## Overview of layer spacing, energy above the bulk, band gap and mean nearest-neighbour distance in sheets that contain antimony

The table lists the layer spacing, energy above the bulk, band gap and mean nearest-neighbour distance of 8 sheets that contain antimony, calculated with rev-vdW-DF2 in CP2K.

```json
[
  {"crystal": "GeBiSbS4", "form": "2 layers", "layer spacing (Å)": 12.346, "energy above the bulk (J/m²)": 0.37, "band gap (eV)": 0.55, "mean nearest-neighbour distance (Å)": 2.743},
  {"crystal": "GeSb2Se4", "form": "2 layers", "layer spacing (Å)": 13.197, "energy above the bulk (J/m²)": 0.46, "band gap (eV)": 0.00, "mean nearest-neighbour distance (Å)": 2.813},
  {"crystal": "ScSbTeSe2", "form": "2 layers", "layer spacing (Å)": 9.898, "energy above the bulk (J/m²)": 0.63, "band gap (eV)": 0.00, "mean nearest-neighbour distance (Å)": 2.827},
  {"crystal": "BiSbSe3", "form": "2 layers", "layer spacing (Å)": 9.617, "energy above the bulk (J/m²)": 0.37, "band gap (eV)": 0.40, "mean nearest-neighbour distance (Å)": 2.907},
  {"crystal": "GeSb2Te3Se", "form": "2 layers", "layer spacing (Å)": 13.866, "energy above the bulk (J/m²)": 0.57, "band gap (eV)": 0.00, "mean nearest-neighbour distance (Å)": 2.966},
  {"crystal": "SnSb2Te4", "form": "2 layers", "layer spacing (Å)": 14.062, "energy above the bulk (J/m²)": 0.39, "band gap (eV)": 0.38, "mean nearest-neighbour distance (Å)": 3.110},
  {"crystal": "BiSbTe3", "form": "3 layers", "layer spacing (Å)": 10.367, "energy above the bulk (J/m²)": 0.37, "band gap (eV)": 0.38, "mean nearest-neighbour distance (Å)": 3.115},
  {"crystal": "SnBiSbTe4", "form": "2 layers", "layer spacing (Å)": 14.099, "energy above the bulk (J/m²)": 0.36, "band gap (eV)": 0.46, "mean nearest-neighbour distance (Å)": 3.134}
]
```

Where the band gap is larger, the energy above the bulk is usually lower. The tendency does not hold for GeBiSbS4 and SnBiSbTe4. With 0.55 eV against 0.46 eV, GeBiSbS4 leads in band gap, while its energy above the bulk of 0.37 J/m² is higher than the 0.36 J/m² of SnBiSbTe4. Of all entries, ScSbTeSe2 has the highest energy above the bulk, 0.63 J/m², and SnBiSbTe4 the lowest, 0.36 J/m².